Computed substitution energy and distance to the site's neighbours for phosphorus-doped crystals

For 11 phosphorus-doped crystals, the table lists the substitution energy and distance to the site's neighbours as computed with r2SCAN+D3(BJ). I ran all calculations in VASP 6.6.1.

```
crystal	crystal structure	defect	substitution energy (eV)	mean distance to neighbours (Å)
PtSnSe2S2	P3m1	P-doped, cell of 36 atoms	0.8	2.32
PdPtTeS	R3m	P-doped, cell of 28 atoms	-0.2	2.32
Ga3InSe4	P3m1	P-doped, cell of 32 atoms	1.4	2.33
NbW2MoSe8	Pmm2	P-doped, cell of 24 atoms	1.3	2.40
Mo2TeSe2S	P3m1	P-doped, cell of 36 atoms	0.2	2.43
NbSe2	P6_3/mmc	P-doped, cell of 24 atoms	1.1	2.44
HfSeS	P3m1	P-doped, cell of 27 atoms	2.5	2.53
HfS2	CdI2 type	P-doped, cell of 27 atoms	3.1	2.55
Sb2Se3	Pnma	P-doped, cell of 40 atoms	1.6	2.59
SnSe2	CdI2 type	P-doped, cell of 27 atoms	2.0	2.60
Sn2SeS3	P3m1	P-doped, cell of 24 atoms	2.1	2.61
```

Crystals with a higher substitution energy tend to have a larger distance to the site's neighbours as well. An exception: P-doped Ga3InSe4 has a higher substitution energy than P-doped Mo2TeSe2S (1.4 eV against 0.2 eV), yet its distance to the site's neighbours of 2.33 Å is smaller than the 2.43 Å of P-doped Mo2TeSe2S.